### On the band gaps of crystals that contain hafnium

For 8 crystals that contain hafnium, the band gaps were calculated with revTPSS using VASP 6.6.1, and the results are given in the following table. Before these calculations, the structures had been relaxed using PBEsol. The mean atomic mass did not come from the calculations. It was obtained directly from the formula of each crystal.

```
crystal        structure  mean atomic mass (u)  band gap (eV)
HfSi           NiAs type                103.29           0.00
Hf4ZnAl2Ga4Ag        P-1                101.67           0.00
Hf3Si4Ge7             Cm                 82.59           0.00
HfCrC2            P4/mmm                 63.63           0.00
Sr2HfTiO6         P4/mmm                 49.76           1.95
HfTi2GeO8           Pmm2                 39.57           2.13
HfSi4C5             P3m1                 35.09           1.17
HfSi3O8             Pmmm                 32.56           1.78
```

On the whole, where the mean atomic mass was higher, the band gap was smaller. Compared with HfSi4C5, Sr2HfTiO6 had a higher mean atomic mass, 49.76 u against 35.09 u, and yet a larger band gap, 1.95 eV against 1.17 eV, contrary to the tendency. Splitting the table gave a mean band gap of 1.95 eV for the 3 crystals that contain oxygen and of 0.23 eV for the others.